## Electron affinity and layer spacing of sheets that contain oxygen

Calculated electron affinity and layer spacing are tabulated for 17 sheets that contain oxygen. Calculations were done with rev-vdW-DF2 in VASP.

```json
[
  {"crystal": "MnH2O2", "form": "2 layers", "electron affinity (eV)": 2.0, "layer spacing (Å)": 4.633},
  {"crystal": "MgH2O2", "form": "2 layers", "electron affinity (eV)": 1.5, "layer spacing (Å)": 4.669},
  {"crystal": "B2O3", "form": "3 layers", "electron affinity (eV)": 2.6, "layer spacing (Å)": 3.050},
  {"crystal": "MoO3", "form": "3 layers", "electron affinity (eV)": 7.0, "layer spacing (Å)": 7.155},
  {"crystal": "WO2F2", "form": "3 layers", "electron affinity (eV)": 6.6, "layer spacing (Å)": 4.384},
  {"crystal": "GeO", "form": "2 layers", "electron affinity (eV)": 3.7, "layer spacing (Å)": 4.440},
  {"crystal": "LiHO", "form": "3 layers", "electron affinity (eV)": 1.5, "layer spacing (Å)": 4.309},
  {"crystal": "SnO", "form": "5 layers", "electron affinity (eV)": 4.0, "layer spacing (Å)": 4.880},
  {"crystal": "AlHO2", "form": "5 layers", "electron affinity (eV)": 1.6, "layer spacing (Å)": 6.019},
  {"crystal": "WO2", "form": "4 layers", "electron affinity (eV)": 5.3, "layer spacing (Å)": 5.056},
  {"crystal": "CdH2O2", "form": "2 layers", "electron affinity (eV)": 2.6, "layer spacing (Å)": 4.644},
  {"crystal": "LiSbO2", "form": "2 layers", "electron affinity (eV)": 3.6, "layer spacing (Å)": 4.325},
  {"crystal": "NiH2O2", "form": "4 layers", "electron affinity (eV)": 1.8, "layer spacing (Å)": 4.473},
  {"crystal": "Tl2O", "form": "3 layers", "electron affinity (eV)": 4.1, "layer spacing (Å)": 6.417},
  {"crystal": "PbO", "form": "5 layers", "electron affinity (eV)": 2.8, "layer spacing (Å)": 5.166},
  {"crystal": "V2Sn3O8", "form": "3 layers", "electron affinity (eV)": 3.7, "layer spacing (Å)": 6.717},
  {"crystal": "NiO2", "form": "2 layers", "electron affinity (eV)": 7.3, "layer spacing (Å)": 4.355}
]
```

The layer spacing ranges from 3.050 Å for B2O3 to 7.155 Å for MoO3. The layer spacing and the electron affinity vary independently of each other in this set, as far as can be seen. For WO2F2 and GeO, the layer spacing is nearly identical (4.384 Å, 4.440 Å), while the electron affinity is clearly different (6.6 eV, 3.7 eV).